### Calculated values of lattice parameter a and minimum direct gap, crystals of space group Pmm2 that contain selenium

The following 13 crystals of space group Pmm2 that contain selenium were calculated with r2SCAN in GPAW 26.7.0. The table gives their lattice parameter a and minimum direct gap. Mean atomic masses are taken from the chemical formulas, not from the calculations.

| crystal | mean atomic mass (u) | a (Å) | minimum direct gap (eV) |
|---|---|---|---|
| Zn3HgTe2Se2 | 101.23 | 4.2239 | 0.78 |
| ZnPbSeS | 95.90 | 4.0543 | 1.75 |
| Be3HgSe2S2 | 56.21 | 3.6526 | 1.91 |
| MgHgTeSe | 107.87 | 4.4859 | 0.89 |
| InCuSeS | 72.35 | 4.0143 | 0.22 |
| ZrHfSeO3 | 66.11 | 3.4559 | 1.45 |
| MgZnTeSe | 74.06 | 4.2395 | 1.83 |
| CdPbSeS | 107.66 | 4.3329 | 1.60 |
| ZnCdTeSe | 96.09 | 4.2781 | 1.04 |
| AlCuSeS | 50.39 | 3.7769 | 1.52 |
| GaCuSeS | 61.08 | 3.7989 | 0.50 |
| BeCdTeSe | 82.00 | 4.0537 | 1.48 |
| ScCuSeS | 54.88 | 4.0392 | 1.86 |

MgHgTeSe shows the largest lattice parameter a in the table (4.4859 Å). The smallest lattice parameter a belongs to ZrHfSeO3 (3.4559 Å). Crystals with a higher mean atomic mass tend to have a larger lattice parameter a as well, though not without exception. One exception is ZrHfSeO3 compared with ScCuSeS. Its mean atomic mass of 66.11 u exceeds the 54.88 u of ScCuSeS, while its lattice parameter a of 3.4559 Å is smaller than the 4.0392 Å of ScCuSeS. The lattice parameter a increases monotonically along the group series AlCuSeS 3.7769 Å, GaCuSeS 3.7989 Å, InCuSeS 4.0143 Å. Of the crystals listed, 5 contain tellurium. Their mean lattice parameter a is 4.2562 Å, while the others average 3.8906 Å.